### Films that contain oxygen and their ionisation energy, band gap and electron affinity

This page gathers ionisation energy, band gap and electron affinity for 13 films that contain oxygen. None of these numbers are measured. They come from TASK calculations run in VASP. The crystal structures had been relaxed with HSE06 before these calculations.

```
crystal        crystal structure    film  ionisation energy (eV)  band gap (eV)  electron affinity (eV)
MgSiO3(110)                 Cmcm  10.3 Å                    6.08           5.59                    0.50
HfO2(101)               P4_2/nmc  14.6 Å                    6.89           5.56                    1.33
ScTaO4(110)                 P2/c   3.7 Å                    7.11           4.93                    2.18
GaSiO3(11-20)              P-31m   7.0 Å                    7.62           4.88                    2.74
MgGeO3(10-11)                R-3   4.1 Å                    5.31           4.81                    0.51
ZrGeO4(101)               I4_1/a  13.3 Å                    6.20           4.79                    1.41
ZnMoO4(001)                 P2/c   4.9 Å                    8.14           4.25                    3.89
NbAlO4(010)             P2_12_12   7.4 Å                    6.56           3.39                    3.17
TiO2(101)               I4_1/amd  14.0 Å                    7.75           3.32                    4.43
ScVO4(001)                I4_1/a  13.2 Å                    8.17           3.24                    4.93
SnO2(101)                 rutile   8.0 Å                    7.32           1.93                    5.39
MgNiO3(0001)                 R-3  13.5 Å                    6.67           1.22                    5.44
MoO2(110)               fluorite   8.7 Å                    3.70           0.73                    2.97
```

If you compare pairs of crystals, the one with the larger band gap mostly has the smaller electron affinity. Not every pair follows this. For TiO2(101) the band gap is 3.32 eV and the electron affinity is 4.43 eV. For MoO2(110) they are 0.73 eV and 2.97 eV. So the larger band gap here comes with the larger electron affinity. GaSiO3(11-20) and MgGeO3(10-11) almost match in band gap, at 4.88 eV and 4.81 eV, but differ clearly in electron affinity, at 2.74 eV and 0.51 eV. The largest electron affinity in the table belongs to MgNiO3(0001) (5.44 eV). The smallest electron affinity belongs to MgSiO3(110) (0.50 eV).